Calculated net spin moment per atom and density of states near the Fermi level of films that contain iron

For 17 films that contain iron, the table lists net spin moment per atom and density of states near the Fermi level. These are calculated values, obtained with LDA in VASP 6.6.1. I should mention that the crystal structures were relaxed beforehand with PBE, not with the method used here.

```
crystal	crystal structure	film	net moment per atom (μB)	DOS within 0.2 eV of the Fermi level (states/eV per atom)
FeGe(001)	P2_13	9.3 Å	0.714	1.05
FeCoPd2(110)	Pmmm	8.8 Å	1.384	1.11
FeB(001)	Pnma	6.0 Å	0.847	0.68
FeCoB2(010)	Pmc2_1	11.8 Å	0.346	0.84
TiFe2Mo(110)	P4/mmm	8.3 Å	0.105	1.19
MnFeCoPt(110)	P4mm	8.2 Å	2.169	0.83
FeCo(110)	CsCl type	12.1 Å	2.212	0.83
CrFeTe2(010)	Imm2	5.7 Å	1.684	0.86
FeNi(001)	–	9 Å, Fe at the surface	1.672	1.16
Fe2CoPt(010)	Immm	4.3 Å	2.005	1.14
FeBC(10-10)	P6_3mc	4.7 Å	0.798	0.59
Fe2CoNi(100)	Imm2	7.4 Å	1.910	1.05
MnFeTe2(10-10)	P-3m1	14.4 Å	1.218	0.84
MnFeO2(001)	I4_1/amd	8.9 Å	2.096	0.74
AlFe3(110)	Fm-3m	4.1 Å	1.663	0.92
Fe3Co(010)	Cmmm	4.0 Å	2.384	1.14
Fe3Si(110)	Fm-3m	9.9 Å	1.318	1.01
```

I can't see any clear relation between net spin moment per atom and density of states near the Fermi level in this table. The density of states near the Fermi level ranges from 0.59 states/eV per atom for FeBC(10-10) up to 1.19 states/eV per atom for TiFe2Mo(110). Compare CrFeTe2(010) and FeNi(001): nearly equal in net spin moment per atom (1.684 μB, 1.672 μB), yet clearly apart in density of states near the Fermi level (0.86 states/eV per atom, 1.16 states/eV per atom). The mean density of states near the Fermi level is 0.70 states/eV per atom for the 3 crystals that contain boron and 0.99 states/eV per atom for all the others.